Results for crystals of space group Pnma: volume per atom, density and formation energy

For 13 crystals of space group Pnma, the volume per atom, density and formation energy were calculated with PBE using VASP 6.6.1 and are given below. Mean atomic masses follow from the composition and are not outputs of the calculations.

\begin{tabular}{lrrrr}
\hline
crystal & volume per atom (Å³) & mean atomic mass (u) & density (g/cm³) & formation energy (eV/atom) \\
\hline
Cs2Mo & 66.324 & 120.59 & 3.0 & 1.573 \\
Sc2PbTe4 & 31.160 & 115.36 & 6.1 & -0.965 \\
NaSbO3 & 11.824 & 38.55 & 5.4 & -1.555 \\
Ca2Sn & 32.031 & 66.29 & 3.4 & -0.652 \\
PdSn & 19.966 & 112.56 & 9.4 & -0.517 \\
AlHO2 & 7.563 & 15.00 & 3.3 & -2.303 \\
TlSbS3 & 25.843 & 84.46 & 5.4 & -0.125 \\
Ba2Si & 39.144 & 100.92 & 4.3 & -0.310 \\
SnS & 25.716 & 75.38 & 4.9 & -0.445 \\
CoRhAs & 13.165 & 78.92 & 10.0 & -0.301 \\
SrI2 & 44.957 & 113.81 & 4.2 & -1.839 \\
FeAs & 13.530 & 65.38 & 8.0 & -0.228 \\
Al3Ni & 14.725 & 34.91 & 3.9 & -0.415 \\
\hline
\end{tabular}

Among these crystals, the volume per atom of Cs2Mo is largest, at 66.324 Å³. That of AlHO2 is smallest, at 7.563 Å³. In most cases, the volume per atom is larger where the mean atomic mass is higher. PdSn departs from this trend: its mean atomic mass of 112.56 u exceeds the 66.29 u of Ca2Sn, yet its volume per atom of 19.966 Å³ is smaller than the 32.031 Å³ of Ca2Sn.

Calculated densities are expected to be slightly low, since PBE typically overestimates volumes a little.